## Table of maximum shift of a host atom, density of states near the Fermi level and defect formation energy for point defects in crystals that contain phosphorus

We calculated the maximum shift of a host atom, density of states near the Fermi level and defect formation energy of 10 point defects in crystals that contain phosphorus with PBE as implemented in VASP, and the values are collected in the table.

```
crystal    crystal structure                                                                                                  defect  max. shift of a host atom (Å)  DOS within 0.4 eV of the Fermi level (states/eV per atom)  defect formation energy (eV)
ZnPt5P                P4/mmm                                                      Zn-on-Pt antisite (12-fold site), cell of 28 atoms                           0.07                                                       0.30                          -0.5
CaAg2P2               I4/mmm                                                                            Ag vacancy, cell of 24 atoms                           0.14                                                       0.28                          -0.3
AlGa5P2N4               P3m1                                                              Ga vacancy (site 1 of 5), cell of 35 atoms                           0.53                                                       0.09                          -0.1
Ir2P            antifluorite                                                                            Ir vacancy, cell of 23 atoms                           0.06                                                       0.42                           0.7
Na2Re2AsP               P4mm  Na vacancy (next to 1 As, 4 Na, 4 P and 4 Re), +3% biaxial strain in the (001) plane, cell of 23 atoms                           0.10                                                       0.64                           0.9
YPbPSe                P4/mmm                                                                      P-on-Se antisite, cell of 32 atoms                           0.12                                                       0.15                           1.2
KYPt2P2                 Pmm2                                                                             K vacancy, cell of 23 atoms                           0.21                                                       0.46                           1.4
GaB5PN5                 P3m1                                                                             P vacancy, cell of 47 atoms                           0.22                                                       0.07                           2.0
InP3                    R-3m                                                                        P interstitial, cell of 33 atoms                           0.84                                                       0.13                           2.1
Rh2P            antifluorite                                                                      P-on-Rh antisite, cell of 24 atoms                           0.11                                                       0.33                           4.8
```

When the crystals were compared pairwise, the one with the higher density of states near the Fermi level usually had the smaller maximum shift of a host atom. An exception was the K vacancy in KYPt2P2, whose density of states near the Fermi level of 0.46 states/eV per atom exceeded the 0.30 states/eV per atom of the Zn-on-Pt antisite in ZnPt5P, while its maximum shift of a host atom of 0.21 Å was larger than the 0.07 Å of the Zn-on-Pt antisite in ZnPt5P. With 0.84 Å, the P interstitial in InP3 showed the largest maximum shift of a host atom of all entries. At the other end, the maximum shift of a host atom of the Ir vacancy in Ir2P was 0.06 Å. Each defect was neutral, and its energy was computed for atoms exchanged with the pure elements.